**Entropy at 298 K, c-axis thermal expansion coefficient at 300 K and heat capacity at 300 K for a set of crystals that contain titanium**

The 6 crystals that contain titanium in the table are listed with their entropy at 298 K, c-axis thermal expansion coefficient at 300 K and heat capacity at 300 K. These were obtained from calculations with PET-OMAD-S in UPET. The column of mean atomic mass is derived from the formula and is not a result of the calculations.

| crystal | structure | mean atomic mass (u) | entropy at 298 K (J/(K·mol of atoms)) | c-axis thermal expansion coefficient at 300 K (×10⁻⁶/K) | isobaric heat capacity at 300 K (J/(K·mol of atoms)) |
|---|---|---|---|---|---|
| TiTaC2 | R-3m | 63.2 | 16.8 | 7 | 18 |
| TiAlCu | P3m1 | 46.1 | 30.9 | 2 | 24 |
| TiMoN2 | P-6m2 | 43.0 | 14.0 | 6 | 18 |
| TiNbN2 | P-6m2 | 42.2 | 14.5 | 9 | 19 |
| TiGa3 | I4/mmm | 64.3 | 33.1 | 20 | 24 |
| TiS | WC type | 40.0 | 19.8 | 8 | 21 |

The heat capacity at 300 K and the entropy at 298 K tend to rise together. Compare TiNbN2 with TiTaC2: the heat capacity at 300 K is 19 J/(K·mol of atoms) and 18 J/(K·mol of atoms), so TiNbN2 has the higher heat capacity at 300 K. The entropy at 298 K of TiNbN2 (14.5 J/(K·mol of atoms)) is nevertheless lower than that of TiTaC2 (16.8 J/(K·mol of atoms)).